Calculations with LAK, carried out in VASP, yielded the effective electron mass and mean nearest-neighbour distance of the 10 crystals that contain boron shown in the table.

```
crystal     structure  electron mass (mₑ)  mean nearest-neighbour distance (Å)
AlIn2BN4           Cm               0.189                               1.8064
AlB2PN2          P3m1               0.422                               1.6610
Ga3B2N5         I-4m2               0.327                               1.7761
Al2GaB3N6        P31m               0.635                               1.6530
GaIn4BN6           P3               0.106                               1.8917
InB2PN2          P3m1               0.228                               1.6786
Ga2InB2As5      I-4m2               0.096                               2.3254
Ga2InB2N5       I-4m2               0.288                               1.8058
Y3Al2BN6         P3m1               0.275                               1.9275
ScGa2BN4           Pm               0.275                               1.7796
```

With 0.635 mₑ, the effective electron mass of Al2GaB3N6 is the largest in the table. That of Ga2InB2As5, 0.096 mₑ, is the smallest. In most cases, the effective electron mass is smaller where the mean nearest-neighbour distance is larger. An exception is formed by Ga2InB2N5 and InB2PN2: Ga2InB2N5 has the larger mean nearest-neighbour distance (1.8058 Å against 1.6786 Å), yet its effective electron mass is larger (0.288 mₑ against 0.228 mₑ).